### Computed outward shift of the neighbours and maximum shift of a host atom for a set of silicon vacancies

Calculations with r2SCAN in the unnamed plane-wave code gave the outward shift of the neighbours and maximum shift of a host atom of 11 silicon vacancies, which the table reports.

| crystal | crystal structure | defect | mean outward shift of neighbours (Å) | max. shift of a host atom (Å) |
|---|---|---|---|---|
| Si4C | C2/m | Si vacancy (site 2 of 4), cell of 29 atoms | -0.34 | 0.65 |
| CoSi2 | fluorite | Si vacancy, cell of 47 atoms | -0.13 | 0.13 |
| Si7Sn3 | R3m | Si vacancy (site 1 of 7), cell of 29 atoms | -0.58 | 2.13 |
| Si2Ge3Sn | P3m1 | Si vacancy (site 2 of 4), cell of 47 atoms | -0.57 | 2.10 |
| Si3GeO8 | C2 | Si vacancy (site 2 of 2), cell of 23 atoms | -0.22 | 0.53 |
| TiSi | Pnma | Si vacancy, cell of 31 atoms | -0.01 | 0.12 |
| Si5GeC4 | Imm2 | Si vacancy (next to 2 C), cell of 29 atoms | 0.20 | 0.41 |
| Si4Sn3C3 | R3m | Si vacancy (next to 3 Si), cell of 29 atoms | -0.47 | 0.69 |
| TiNb2MoSi8 | C222 | Si vacancy (next to 1 Mo, 3 Nb, 9 Si and 1 Ti), cell of 23 atoms | -0.04 | 0.16 |
| Si15Ge | Cm | Si vacancy (site 12 of 15), cell of 47 atoms | -0.20 | 0.45 |
| ThSiS | I4/mmm | Si vacancy, cell of 29 atoms | 0.06 | 0.16 |

As a tendency, the crystals with the larger outward shifts of the neighbours have the smaller maximum shifts of a host atom. The tendency does not hold for the Si vacancy in Si5GeC4 compared with the Si vacancy in CoSi2. Although the outward shift of the neighbours of the Si vacancy in Si5GeC4 is larger, at 0.20 Å against -0.13 Å, its maximum shift of a host atom of 0.41 Å is larger than the 0.13 Å of the Si vacancy in CoSi2. Averaged over the 3 crystals that contain tin, the maximum shift of a host atom is 1.64 Å. For the remaining crystals it is 0.33 Å. The maximum shift of a host atom ranges from 0.12 Å for the Si vacancy in TiSi to 2.13 Å for the Si vacancy in Si7Sn3.